The table lists the volume per atom and maximum atomic spin moment of 9 crystals of three elements, calculated with PBE+U in VASP.

```
crystal,structure,volume per atom (Å³),max. spin moment of an atom (μB)
GdIn2Ni9,P4/mbm,13.7,6.9
EuTlRh,Pnma,24.4,6.7
NaFe2F6,P4_2/mnm,12.9,4.1
Mn4In2O9,C2/m,12.6,3.9
Ba4Co2O7,Cmce,16.7,2.9
SrCo7O9,P4/mmm,10.6,2.3
MgV2F8,I4/mmm,11.1,1.9
Na4VF7,P1,17.5,1.9
Ni2Te3O8,C2/c,14.7,1.8
```

At 6.9 μB, the maximum atomic spin moment of GdIn2Ni9 is the largest in the table. At 1.8 μB, that of Ni2Te3O8 is the smallest. Maximum atomic spin moment and volume per atom do not appear to be linked in any clear way here.